For this table we took 11 crystals that contain carbon and ran SevenNet-l3i5 calculations in SevenNet to get their shear modulus, volume per atom and Debye temperature.

| crystal | structure | shear modulus (GPa) | volume per atom (Å³) | elastic Debye temperature (K) |
|---|---|---|---|---|
| TaMoSiC | R3m | 68.00 | 13.508 | 371 |
| Hf2Nb2CrC5 | R3m | 150.60 | 11.319 | 583 |
| Ti3Nb3Si2C4 | P3m1 | 97.87 | 12.659 | 587 |
| Si3Sn2C | P321 | 20.33 | 20.905 | 261 |
| Zr4TaNbW2C8 | P-1 | 147.51 | 11.945 | 569 |
| In2CO | P-6m2 | 43.50 | 15.753 | 337 |
| NbWC | R3m | 61.00 | 13.633 | 320 |
| Ti2NbCN2 | I4mm | 149.44 | 10.278 | 750 |
| TaNbC2 | P-3m1 | 131.59 | 11.980 | 518 |
| NbMoCN | P4/mmm | 76.70 | 10.786 | 464 |
| TaNbVC3 | I4mm | 164.61 | 10.735 | 633 |

Of all the crystals, Ti2NbCN2 had the highest Debye temperature, 750 K, and Si3Sn2C had the lowest Debye temperature, 261 K. As a tendency rather than a strict rule, the crystals with the higher shear moduli also had the higher Debye temperatures. Zr4TaNbW2C8 and Ti3Nb3Si2C4 were among the cases that broke the trend. With 147.51 GPa, Zr4TaNbW2C8 had a shear modulus that was higher than the 97.87 GPa of Ti3Nb3Si2C4, and still its Debye temperature of 569 K was lower than the 587 K of Ti3Nb3Si2C4. We grouped together the 8 crystals that contain niobium. Their Debye temperature averaged 553 K, while the other crystals averaged 323 K.